Summary of minimum direct gaps for crystals that contain oxygen

The table below lists the minimum direct gaps of 12 crystals that contain oxygen, calculated at the LDA level with VASP. All structures were first relaxed at the r2SCAN level. The mean atomic mass column comes from the formula alone and involves no calculation.

<table>
<tr><th>crystal</th><th>minimum direct gap (eV)</th><th>mean atomic mass (u)</th></tr>
<tr><td>K2TaBiO6 (Fm-3m)</td><td>0.7</td><td>56.4</td></tr>
<tr><td>SnO2 (Pbca)</td><td>1.3</td><td>50.2</td></tr>
<tr><td>HfWO5 (I4mm)</td><td>1.4</td><td>63.2</td></tr>
<tr><td>ZnSn2O3 (C2/m)</td><td>1.6</td><td>58.5</td></tr>
<tr><td>HfSnO4 (I4_1md)</td><td>2.2</td><td>60.2</td></tr>
<tr><td>Ge2SnO6 (C2/c)</td><td>2.4</td><td>40.0</td></tr>
<tr><td>NbBiO4 (P-1)</td><td>2.6</td><td>61.0</td></tr>
<tr><td>Y2Zr2O7 (Fd-3m)</td><td>2.8</td><td>42.9</td></tr>
<tr><td>Si3SnO8 (P2/m)</td><td>3.1</td><td>27.6</td></tr>
<tr><td>LaYAl2O6 (P4/mmm)</td><td>3.4</td><td>37.8</td></tr>
<tr><td>Li2TaNbO6 (R3)</td><td>3.5</td><td>38.4</td></tr>
<tr><td>CaSO4 (Cmcm)</td><td>6.4</td><td>22.7</td></tr>
</table>

A higher mean atomic mass tends to go with a smaller minimum direct gap, although not in every case. Compare NbBiO4 with SnO2: mean atomic mass 61.0 u against 50.2 u, minimum direct gap 2.6 eV against 1.3 eV. Here the higher mean atomic mass comes with a larger minimum direct gap, contrary to the tendency.

Another departure from the trend is seen with HfWO5 and K2TaBiO6. The mean atomic mass of HfWO5 is higher than that of K2TaBiO6 (63.2 u against 56.4 u), but the minimum direct gap of HfWO5 is larger, at 1.4 eV compared with 0.7 eV. Of the crystals listed, CaSO4 has the largest minimum direct gap (6.4 eV) and K2TaBiO6 the smallest (0.7 eV).